Calculations with PBEsol, run in SIESTA 5.4.2, supply the band gaps of the 12 crystals of 5 elements in the table. We take the geometries from an earlier relaxation with HSE06. The mean atomic mass in the table follows from the formula and not from the calculations. Calculations with PBEsol usually yield band gaps smaller than those found by measurement.

| crystal | band gap (eV) | mean atomic mass (u) |
|---|---|---|
| Al3B3SbP2N3 (P31m) | 0.594 | 28 |
| Na2TiZnSe3S (Cm) | 0.608 | 54 |
| BaSrScBiO6 (R3) | 2.034 | 57 |
| Zr2HfTiS6O2 (C2) | 0.747 | 53 |
| Zr2HfTiS2O6 (C2) | 1.279 | 47 |
| Na2ZnSnSe3S (Cm) | 0.293 | 62 |
| Zr2HfTiS4O4 (C2) | 0.564 | 50 |
| Na2BH4ClO4 (P4/nmm) | 4.604 | 13 |
| Na2InH4ClO4 (P4/nmm) | 3.447 | 22 |
| BaSrScNbO6 (R3) | 2.836 | 46 |
| BaSrScSbO6 (R3) | 3.598 | 49 |
| Cd2Ag4GeSnS8 (Pm) | 0.544 | 69 |

On the whole, the mean atomic mass falls as the band gap rises: where the band gap is larger, the mean atomic mass is mostly lower. Compare BaSrScBiO6 with Al3B3SbP2N3: the band gap of BaSrScBiO6, 2.034 eV, exceeds that of Al3B3SbP2N3, 0.594 eV, yet the mean atomic mass of BaSrScBiO6, 57 u, is higher than the 28 u of Al3B3SbP2N3.

Another pair runs against the tendency. Although Na2TiZnSe3S shows the larger band gap (0.608 eV, compared with 0.564 eV for Zr2HfTiS4O4), its mean atomic mass of 54 u is higher than that of Zr2HfTiS4O4 (50 u). Of all entries, Na2BH4ClO4 shows the largest band gap (4.604 eV), while Na2ZnSnSe3S shows the smallest (0.293 eV).